For 6 crystals of space group Amm2, density of states near the Fermi level and Fermi velocity were computed with SIESTA 5.4.2 at the PW91 level and are collected below. Geometry relaxation had been carried out with PBEsol before these calculations. Mean atomic mass is derived from composition, not from the calculations.

```
crystal  mean atomic mass (u)  DOS within 0.2 eV of the Fermi level (states/eV per atom)  mean Fermi velocity (×10⁵ m/s)
VMnC2                   32.48                                                        0.6                           3.026
MnCrC2                  32.74                                                        0.5                           3.659
NbMnC2                  42.97                                                        0.5                           3.660
TaMnC2                  64.98                                                        0.5                           3.466
MnWC2                   65.70                                                        0.4                           3.892
YZrPt2                 142.57                                                        0.7                           3.996
```

The highest Fermi velocity in the table belongs to YZrPt2 (3.996 ×10⁵ m/s), the lowest to VMnC2 (3.026 ×10⁵ m/s). Where the mean atomic mass is higher, the Fermi velocity is usually higher too.

For TaMnC2 and MnCrC2, the trend is reversed: 64.98 u against 32.74 u in mean atomic mass, but 3.466 ×10⁵ m/s against 3.659 ×10⁵ m/s in Fermi velocity, so the Fermi velocity of TaMnC2 is lower. Fermi velocity is not monotonic along VMnC2 3.026 ×10⁵ m/s, NbMnC2 3.660 ×10⁵ m/s, TaMnC2 3.466 ×10⁵ m/s, where a single element moves down its group. For VMnC2 and MnCrC2, the mean atomic masses almost coincide at 32.48 u and 32.74 u, while the Fermi velocities are 3.026 ×10⁵ m/s and 3.659 ×10⁵ m/s.